Table of band gaps for crystals that contain fluorine

Calculations with PBEsol in GPAW gave the band gaps shown below for 16 crystals that contain fluorine. The geometries used here come from an earlier relaxation with PBE. The column for mean atomic mass follows directly from each formula and involves no calculation of the crystal.

```
crystal            structure  band gap (eV)  mean atomic mass (u)
Cs2HfF6                P-3m1            7.1                  62.0
BaF2                fluorite            6.5                  58.4
Cs2RbF3               I4/mmm            5.1                  68.0
Cs2TiF6                P-3m1            4.9                  47.5
Cs2NaBiF6              Fm-3m            4.9                  61.2
InBiF4                  P2_1            3.1                  66.6
PbBrF                 P4/nmm            2.5                 102.0
Li2AgF3                 C2/m            2.0                  29.8
Cd3Br4F2              I4/mmm            1.5                  77.2
CsLaNF                   R3m            1.5                  76.2
CsHgF3      cubic perovskite            0.7                  78.1
Ba2Zr2N3F3              P4mm            0.0                  55.6
Hg2AsF                   R3m            0.0                 123.8
Zn3Ge3P4F4              Imm2            0.0                  43.9
Mn2NF                   R-3m            0.0                  35.7
PdF2                P4_2/mnm            0.0                  48.1
```

The 6 crystals that contain caesium have a mean band gap of 4.0 eV. The others average 1.6 eV. In this table, the band gap and the mean atomic mass show no clear relation.